Here we collect 8 point defects in crystals that contain oxygen and list their defect formation energy, outward shift of the neighbours and maximum shift of a host atom. All values were calculated with MACE-MPA-0, using MACE.

\begin{tabular}{lrrrrr}
\hline
crystal & crystal structure & defect & defect formation energy (eV) & mean outward shift of neighbours (Å) & max. shift of a host atom (Å) \\
\hline
TiO2 & C2/m & Ti vacancy (6-fold site), cell of 35 atoms & 13.802 & 0.2 & 0.6 \\
CaSeO4 & P6\_222 & Ca vacancy, cell of 35 atoms & 10.385 & 0.1 & 0.5 \\
AlPO4 & I-4 & Al-on-P antisite, −1\% biaxial strain in the (001) plane, cell of 30 atoms & 4.387 & 0.2 & 0.3 \\
ZrTiO4 & P2\_1/m & O vacancy (site 1 of 4), cell of 23 atoms & 6.039 & 0.0 & 0.2 \\
Mg2Ti3O8 & P6\_3mc & Mg vacancy (6-fold site), cell of 25 atoms & 8.185 & 0.1 & 0.2 \\
Sr2ZrTiO6 & I4/m & O vacancy (6-fold site), cell of 29 atoms & 5.653 & 0.1 & 0.1 \\
Ba3Sr5Ti8O24 & P4/mmm & Sr vacancy (site 4 of 4), cell of 39 atoms & 7.789 & 0.1 & 0.1 \\
Mg2ZnO3 & C2/m & Zn-on-Mg antisite, −1\% biaxial strain in the (11-20) plane, cell of 24 atoms & 2.796 & 0.0 & 0.0 \\
\hline
\end{tabular}

- The maximum shift of a host atom runs from 0.0 Å for the Zn-on-Mg antisite in Mg2ZnO3 up to 0.6 Å for the Ti vacancy in TiO2.
- In most cases, going to a crystal with a higher defect formation energy also brings a larger maximum shift of a host atom.
- The Sr vacancy in Ba3Sr5Ti8O24 and the Al-on-P antisite in AlPO4 run against this: the Sr vacancy in Ba3Sr5Ti8O24 has the higher defect formation energy (7.789 eV against 4.387 eV), yet its maximum shift of a host atom is smaller (0.1 Å against 0.3 Å).